Below are 9 crystals of three elements. The columns give their formation energies. These values come from RPA@r2SCAN calculations in VASP. The structures used here come from a relaxation with HSE06. The mean atomic mass is not a calculated result. It follows from the formula.

<table>
<tr><th>crystal</th><th>structure</th><th>mean atomic mass (u)</th><th>formation energy (eV/atom)</th></tr>
<tr><td>ScAlO3</td><td>R-3c</td><td>23.99</td><td>-3.51</td></tr>
<tr><td>BaSiO3</td><td>cubic perovskite</td><td>42.68</td><td>-2.80</td></tr>
<tr><td>Sr2SnO4</td><td>I4/mmm</td><td>51.14</td><td>-2.69</td></tr>
<tr><td>TiSnO4</td><td>I4_1md</td><td>38.43</td><td>-2.52</td></tr>
<tr><td>HfGeO3</td><td>cubic perovskite</td><td>59.82</td><td>-2.21</td></tr>
<tr><td>Sr2PbO4</td><td>I4/mmm</td><td>63.78</td><td>-2.20</td></tr>
<tr><td>SrCdO2</td><td>P4/mmm</td><td>58.01</td><td>-2.10</td></tr>
<tr><td>GeSiO3</td><td>cubic perovskite</td><td>29.74</td><td>-1.81</td></tr>
<tr><td>InBN2</td><td>R3m</td><td>38.41</td><td>0.11</td></tr>
</table>

- InBN2 has the highest formation energy in the table, at 0.11 eV/atom. ScAlO3 has the lowest, at -3.51 eV/atom.
- There is no clear trend of the formation energy with the mean atomic mass in this table.
- The mean atomic mass hardly differs between TiSnO4 and InBN2. It is 38.43 u and 38.41 u. The formation energy is clearly different, at -2.52 eV/atom and 0.11 eV/atom.